Calculated work function and net spin moment per atom for films with (11-20) faces

Below are 8 films with (11-20) faces, each with its work function and net spin moment per atom as calculated with PBEsol in Quantum ESPRESSO 7.5.

```
crystal          crystal structure                    film  work function (eV)  net moment per atom (μB)
Ni(11-20)                      hcp                   4.9 Å                 4.6                      0.71
CoNiPd(11-20)                 P3m1                   6.5 Å                 4.6                      1.01
Al2CoCu3(11-20)                  –  8 Å, Co at the surface                 4.7                      0.13
ZrCrCN(11-20)                 P3m1                   6.0 Å                 3.1                      0.04
FeCo3Pd2(11-20)                  –  8 Å, Fe at the surface                 4.2                      1.54
CoAg(11-20)                WC type                   6.7 Å                 4.4                      0.86
NaCrSe2(11-20)                R-3m                   5.6 Å                 4.0                      0.75
CoCu(11-20)                   R-3m                   4.9 Å                 4.5                      0.88
```

The work function ranges from 3.1 eV for ZrCrCN(11-20) up to 4.7 eV for Al2CoCu3(11-20). Knowing the net spin moment per atom of a crystal in this table tells us little about its work function. Averaged over the 5 crystals that contain cobalt, the work function is 4.5 eV. Over the remaining ones it is 3.9 eV.